Calculated effective electron mass and band gap for crystals that contain sulfur

8 crystals that contain sulfur were calculated with LAK in VASP 6.6.1. The table gives their effective electron mass and band gap. The crystal structures had been relaxed with r2SCAN before these calculations. Unlike the other columns, mean atomic mass follows directly from the formula.

```
crystal            electron mass (mₑ)  band gap (eV)  mean atomic mass (u)
Mg3Zn3SeS5 (P3m1)               0.256           2.81                    42
In4TeSe2S (Fmm2)                0.401           0.40                    97
AgHgAsS3 (Cc)                   0.654           1.68                    80
Zr2HfS6 (P-3m1)                 0.615           0.42                    61
KHf2BiS6 (P4/mmm)               0.367           0.66                    80
P2S5 (Fdd2)                     0.638           1.97                    32
AlGaIn2S6 (P-6m2)               0.201           1.17                    52
InSnPS6 (R3)                    0.229           1.34                    51
```

Mg3Zn3SeS5 has the largest band gap in the table, 2.81 eV, and In4TeSe2S the smallest, 0.40 eV. A higher mean atomic mass tends to go with a smaller band gap in this set. Counterexample: AgHgAsS3, mean atomic mass 80 u, band gap 1.68 eV, against AlGaIn2S6, mean atomic mass 52 u, band gap 1.17 eV. The mean atomic mass is higher for AgHgAsS3, the band gap larger.